This table summarizes surface energy and mean nearest-neighbour distance of 20 films with (0001) faces, as computed at the SevenNet-l3i5 level with SevenNet 0.13.0.

| crystal | crystal structure | film | surface energy (J/m²) | mean nearest-neighbour distance (Å) |
|---|---|---|---|---|
| GaCo3(0001) | P6_3/mmc | 4.0 Å | 1.853 | 2.40 |
| ScInO3(0001) | R-3 | 19.1 Å | 0.989 | 2.09 |
| AlGaO3(0001) | R-3 | 17.7 Å | 0.874 | 1.88 |
| NiSi2(0001) | CdI2 type | 5.3 Å | 1.407 | 2.40 |
| NiPt2(0001) | CdI2 type | 6.5 Å | 1.065 | 2.61 |
| La2O3(0001) | P-3m1 | 6.0 Å | 0.627 | 2.43 |
| Mg3Ag(0001) | P6_3/mmc | 9.7 Å | 0.497 | 2.97 |
| In2O3(0001) | R-3c | 4.9 Å | 1.038 | 2.05 |
| SnO2(0001) | P3_221 | 6.4 Å | 0.723 | 2.00 |
| Al4CoIr2(0001) | R-3m | 19.9 Å | 1.135 | 2.51 |
| Ti2O3(0001) | R-3c | 9.3 Å | 1.266 | 1.95 |
| Fe3Re(0001) | P6_3/mmc | 8.0 Å | 2.294 | 2.48 |
| Mg2Pt3O8(0001) | R-3m | 14.5 Å | 0.546 | 2.04 |
| Al3Cu2(0001) | P-3m1 | 20.0 Å | 1.235 | 2.48 |
| Ag2Au7(0001) | P-31m | 14.2 Å | 0.560 | 2.92 |
| EuCd2As2(0001) | P-3m1 | 14.5 Å | 0.376 | 2.81 |
| MgSnO3(0001) | R-3 | 4.7 Å | 0.806 | 1.96 |
| GeO2(0001) | P3_121 | 9.6 Å | 0.487 | 1.75 |
| Si3N4(0001) | P6_3/m | 7.3 Å | 2.709 | 1.68 |
| TiNi3(0001) | P6_3/mmc | 10.3 Å | 1.770 | 2.49 |

Among all entries, Mg3Ag(0001) has the largest mean nearest-neighbour distance at 2.97 Å, while Si3N4(0001) has the smallest at 1.68 Å. In this set, mean nearest-neighbour distance and surface energy appear unrelated. For GaCo3(0001) and La2O3(0001), the mean nearest-neighbour distances almost coincide at 2.40 Å and 2.43 Å, while the surface energies are 1.853 J/m² and 0.627 J/m².